### Point defects in crystals that contain oxygen: calculated density of states near the Fermi level and maximum shift of a host atom

Each of the 8 point defects in crystals that contain oxygen in the table was calculated with PBE in CP2K 2026.2, and the columns give the resulting density of states near the Fermi level and maximum shift of a host atom.

```
crystal    crystal structure                                      defect  DOS within 0.4 eV of the Fermi level (states/eV per atom)  max. shift of a host atom (Å)
SrCaRu2O6               Amm2   O vacancy (site 2 of 4), cell of 29 atoms                                                      0.708                          0.108
TiIrO4                  Cmmm                Ti vacancy, cell of 23 atoms                                                      0.547                          0.198
BaMoO3      cubic perovskite                 O vacancy, cell of 39 atoms                                                      0.455                          0.033
KTiO3                   P4mm            H interstitial, cell of 31 atoms                                                      0.398                          0.447
ReTcO6                P4/mmm  O vacancy (next to 2 Re), cell of 31 atoms                                                      0.322                          0.163
Ba2TiTaO6             P4/mmm           Ta interstitial, cell of 31 atoms                                                      0.289                          0.430
CaCuO2                P4/mmm                Cu vacancy, cell of 31 atoms                                                      0.222                          0.124
CaTaO3      cubic perovskite                Ca vacancy, cell of 39 atoms                                                      0.216                          0.098
```

- Of all entries, the H interstitial in KTiO3 has the largest maximum shift of a host atom, 0.447 Å, and the O vacancy in BaMoO3 the smallest, 0.033 Å.
- The data give no sign of a clear connection between maximum shift of a host atom and density of states near the Fermi level.
- The 3 crystals that contain titanium have a mean maximum shift of a host atom of 0.358 Å, the others a mean of 0.105 Å.